Here we list formation energy, minimum optical phonon frequency, elastic constant C33 and density for 7 crystals of space group P3m1. The calculations used MACE-MPA-0 and were run in MACE 0.3.16.

\begin{tabular}{lrrrr}
\hline
crystal & formation energy (eV/atom) & min. optical phonon at Γ (cm⁻¹) & C33 (GPa) & density (g/cm³) \\
\hline
HgSiN2 & 0.145 & 57.58 & 421.6 & 8.511 \\
InB2PN2 & -0.101 & 86.28 & 304.8 & 4.946 \\
Si3Sn2C3 & 0.485 & 49.67 & 183.0 & 4.547 \\
Pd5Ru2Si2Ge2 & -0.338 & 21.40 & 179.8 & 9.134 \\
Zn3SnO4 & -1.412 & 33.10 & 152.2 & 5.689 \\
Co7Ag2Sn3 & 0.172 & 35.71 & 101.5 & 9.322 \\
ScAlO3 & -3.280 & 126.80 & 87.2 & 3.413 \\
\hline
\end{tabular}

Sorting by minimum optical phonon frequency roughly reverses the order by density. Crystals with a higher minimum optical phonon frequency mostly have a lower density. One exception is HgSiN2. It has a higher minimum optical phonon frequency than Si3Sn2C3 (57.58 cm⁻¹ against 49.67 cm⁻¹), but its density is higher (8.511 g/cm³ against 4.547 g/cm³). For the 3 crystals that contain tin, the minimum optical phonon frequency averages 39.49 cm⁻¹. For the remaining crystals it averages 73.02 cm⁻¹.